Below are the elastic constant C33, volume per atom and density for 16 crystals that contain zirconium. All values were calculated with MACE-MPA-0 using MACE 0.3.16.

```
crystal     structure  C33 (GPa)  volume per atom (Å³)  density (g/cm³)
ZrHfN2         P4/nmm     492.11                 11.96           10.337
Zr2CuOs        P4/mmm     206.77                 17.72           10.221
Zr5Hf3N8         P3m1     499.71                 12.04            9.514
LuY3Zr4Hf8      P-6m2     127.60                 24.53            9.453
ZrTaNb2N4        R-3m     346.17                 11.34            9.412
ZrHfTiN3         P3m1     417.51                 11.21            8.880
ZrTa2Si3        P-3m1     202.55                 17.43            8.533
Ba3Zr2TaO9     P4/mmm     287.38                 14.99            6.791
Zr2HfSiO8         I-4     302.63                 11.03            6.487
ZrTiVN3          P3m1     382.35                 10.12            6.344
Zr2NbO6         P-3m1     310.41                 11.12            6.160
ZrTiC2         P4/mmm     484.96                 11.92            5.680
Zr4Al2CO        P-3m1     181.23                 16.79            5.524
SrZrTeO2       P4/mmm     160.60                 21.50            5.228
ZrMn4Al8       I4/mmm     178.69                 14.50            4.640
Ba2ZrSi2O8       P4bm      87.12                 15.89            4.422
```

In most cases, a crystal with a larger volume per atom has a lower elastic constant C33. The tendency does not hold for Zr5Hf3N8 and Zr2HfSiO8: Zr5Hf3N8 has the larger volume per atom, 12.04 Å³ against 11.03 Å³, but a higher elastic constant C33, 499.71 GPa against 302.63 GPa.

At the top of the range of elastic constant C33 is Zr5Hf3N8 with 499.71 GPa. At the bottom is Ba2ZrSi2O8 with 87.12 GPa. For the 5 crystals that contain nitrogen, the elastic constant C33 averages 427.57 GPa. The other crystals average 229.99 GPa.